### Calculated mean nearest-neighbour distance, density and band gap of crystals that contain phosphorus

We calculate mean nearest-neighbour distance, density and band gap for 14 crystals that contain phosphorus with r2SCAN, using VASP 6.6.1, and list them below. The formula alone fixes the mean atomic mass, so no calculation enters that column.

```
crystal    structure  mean nearest-neighbour distance (Å)  density (g/cm³)  band gap (eV)  mean atomic mass (u)
TmP        rock salt                                 2.81             7.51          0.000                 99.95
Cd3AsP          Cmme                                 2.70             5.92          0.000                 88.63
V4P2O          P-6m2                                 2.10             5.16          0.000                 40.24
SrPd2P2       I4/mmm                                 2.53             6.82          0.000                 72.48
Nb4AsP3           Cm                                 2.55             6.86          0.000                 67.43
MgNiPI          Pmm2                                 2.37             4.12          0.000                 60.22
LaFe2P2       I4/mmm                                 2.38             6.57          0.000                 62.51
Li3LaBiP        P3m1                                 2.74             5.21          0.451                 66.61
Ga4SbAsP2      P-42m                                 2.43             4.88          0.625                 67.19
In4AsP3        P-4m2                                 2.57             4.93          0.767                 78.39
Ga4As2PN         I-4                                 2.16             5.26          0.802                 59.21
B2AsP            R3m                                 1.99             4.18          1.226                 31.88
NaLi2P       Heusler                                 2.69             1.88          1.954                 16.96
AlPS4            I-4                                 2.09             2.27          2.785                 31.03
```

Sorting by mean nearest-neighbour distance roughly sorts by mean atomic mass too: the larger the mean nearest-neighbour distance, the higher the mean atomic mass, on the whole. Exceptions exist, among them NaLi2P and MgNiPI. The mean nearest-neighbour distance of NaLi2P is larger (2.69 Å versus 2.37 Å), while its mean atomic mass is lower (16.96 u versus 60.22 u). A further exception involves Li3LaBiP and SrPd2P2. Of the two, Li3LaBiP has the larger mean nearest-neighbour distance (2.74 Å versus 2.53 Å) and yet the lower mean atomic mass (66.61 u versus 72.48 u). The mean atomic mass of Cd3AsP, 88.63 u, differs clearly from that of NaLi2P, 16.96 u, although their mean nearest-neighbour distances are close (2.70 Å and 2.69 Å).